We report the Poisson's ratio, elastic constant C13, Debye temperature and elastic constant C33 of 8 crystals that contain sulfur. Each value was calculated with SevenNet-l3i5, as implemented in SevenNet 0.13.0.

```
crystal,structure,Poisson's ratio,C13 (GPa),elastic Debye temperature (K),C33 (GPa)
Mg2TeS,P4/mmm,0.263,32,332.8,101.3
InTlSeS,R3m,0.320,30,180.0,65.3
ZnBeS2,I-42d,0.285,60,437.3,102.2
MgZn3Se2S2,R3m,0.341,39,270.8,103.3
MgZn2S3,P3m1,0.329,41,332.6,114.0
Cd2Hg2SeS3,P3m1,0.367,35,171.5,77.2
BeCd2Se2S,I-4m2,0.344,49,230.2,86.0
ZrMoS8,P422,0.286,17,321.9,116.8
```

Where the Debye temperature is higher, the Poisson's ratio is usually lower. MgZn3Se2S2 departs from this trend. Its Debye temperature is higher than that of InTlSeS (270.8 K against 180.0 K), yet its Poisson's ratio is higher (0.341 against 0.320). Of the crystals in the table, Cd2Hg2SeS3 has the highest Poisson's ratio (0.367) and Mg2TeS the lowest Poisson's ratio (0.263). Separating the 4 crystals that contain selenium from the rest gives a mean Poisson's ratio of 0.343 for this group and 0.291 for the remainder. The Debye temperature of Mg2TeS (332.8 K) is close to that of MgZn2S3 (332.6 K), whereas their Poisson's ratio differs clearly, 0.263 compared with 0.329. These calculations do not establish that every listed crystal can be made. Some are known only on paper.